# Computed band gaps for a set of crystals of three elements

Calculated values (TASK, VASP) of the band gaps are tabulated for 11 crystals of three elements. The crystal structures had been relaxed beforehand with r2SCAN. Mean atomic masses are taken from the formulas, not from the calculations.

| crystal | mean atomic mass (u) | band gap (eV) |
|---|---|---|
| BaAuO2 (C2/m) | 91.6 | 1.74 |
| Ca4Bi2O (I4/mmm) | 84.9 | 1.89 |
| GaIn5N6 (P3m1) | 60.7 | 0.70 |
| V2GaC (P6_3/mmc) | 45.9 | 0.00 |
| Mg2TaN3 (C2/m) | 45.3 | 1.95 |
| HfZnF6 (R-3) | 44.7 | 8.30 |
| Co3NiSi4 (R3) | 43.5 | 0.00 |
| SrNiO3 (P6_3/mmc) | 38.9 | 1.58 |
| KNbO3 (P4mm) | 36.0 | 2.43 |
| Ti3SiC2 (P6_3/mmc) | 32.6 | 0.00 |
| Al6AsN5 (P31m) | 25.6 | 4.50 |

No clear relation between the band gap and the mean atomic mass is seen in this table.